The density of states near the Fermi level and work function of 13 films with (11-20) faces are listed below. They were computed with VASP, using LDA.

| crystal | crystal structure | film | DOS within 0.2 eV of the Fermi level (states/eV per atom) | work function (eV) |
|---|---|---|---|---|
| Ag2F(11-20) | CdI2 type | 5.8 Å | 0.167 | 5.01 |
| Si2GeC(11-20) | R3m | 8.3 Å | 0.295 | 4.62 |
| CdSnTe2(11-20) | R-3m | 6.5 Å | 0.339 | 4.78 |
| Ba3Sr2Si10(11-20) | – | 10 Å, Sr at the surface | 0.343 | 3.74 |
| Hf3TiC4(11-20) | R-3m | 4.8 Å | 0.487 | 3.99 |
| TlPb(11-20) | R-3m | 6.9 Å | 0.541 | 4.04 |
| TiVCN(11-20) | R3m | 5.8 Å | 0.574 | 4.23 |
| TaNbC2(11-20) | R-3m | 4.7 Å | 0.622 | 4.39 |
| TiMoN2(11-20) | P-6m2 | 8.6 Å | 0.672 | 4.31 |
| NiSnSb2(11-20) | R3m | 6.3 Å | 0.706 | 4.69 |
| TiS(11-20) | WC type | 9.6 Å | 0.953 | 3.87 |
| LaCo2Ge(11-20) | R-3m | 4.0 Å | 0.960 | 3.64 |
| CoIr(11-20) | R-3m | 7.8 Å | 1.529 | 4.96 |

Knowing the density of states near the Fermi level of a crystal here says little about its work function. The density of states near the Fermi level is almost equal for CdSnTe2(11-20) (0.339 states/eV per atom) and Ba3Sr2Si10(11-20) (0.343 states/eV per atom). The work function, however, is 4.78 eV for CdSnTe2(11-20) and 3.74 eV for Ba3Sr2Si10(11-20). At the top of the range in density of states near the Fermi level stands CoIr(11-20), with 1.529 states/eV per atom. At the bottom stands Ag2F(11-20), with 0.167 states/eV per atom.